# Substitution energy and density of states near the Fermi level in point defects in crystals that contain niobium

This table covers 10 point defects in crystals that contain niobium. It gives their substitution energy and density of states near the Fermi level, calculated with LDA. The program was the unnamed code.

| crystal | crystal structure | defect | substitution energy (eV) | DOS within 0.4 eV of the Fermi level (states/eV per atom) |
|---|---|---|---|---|
| NbPbS2 | P6_3/mmc | I-doped, cell of 32 atoms | 1.161 | 0.267 |
| TaNb2C3 | Immm | Pb-doped, +2% biaxial strain in the (001) plane, cell of 30 atoms | 7.379 | 0.309 |
| Nb2CN | R-3m | Sb-doped, cell of 28 atoms | 5.838 | 0.341 |
| TiTaNbC3 | P3m1 | Mo-doped, cell of 24 atoms | 1.462 | 0.343 |
| Zr2NbMoN4 | Pmm2 | Pb-doped, cell of 32 atoms | 4.407 | 0.351 |
| NbSiC2 | P6_3mc | As-doped, cell of 32 atoms | 0.965 | 0.400 |
| Ta2Nb4C3 | Cm | Hf-doped, cell of 27 atoms | 0.009 | 0.471 |
| Nb3Sb | P4_2/mmc | V-doped, −2.4% biaxial strain in the (001) plane, cell of 32 atoms | 0.159 | 0.570 |
| TaNbC2 | P-6m2 | Mo-doped, cell of 36 atoms | 0.040 | 0.700 |
| Nb3In | Pm-3n | Pb-doped, cell of 32 atoms | 0.339 | 1.270 |

In most cases a higher substitution energy goes with a lower density of states near the Fermi level. This is a tendency, not a law. An exception: Pb-doped Nb3In has a higher substitution energy than Hf-doped Ta2Nb4C3 (0.339 eV against 0.009 eV). Its density of states near the Fermi level is higher all the same (1.270 states/eV per atom against 0.471 states/eV per atom). The substitution energy ranges from 0.009 eV for Hf-doped Ta2Nb4C3 to 7.379 eV for Pb-doped TaNb2C3.

All defects carry no charge. Energies are given for exchange of atoms with the pure elements.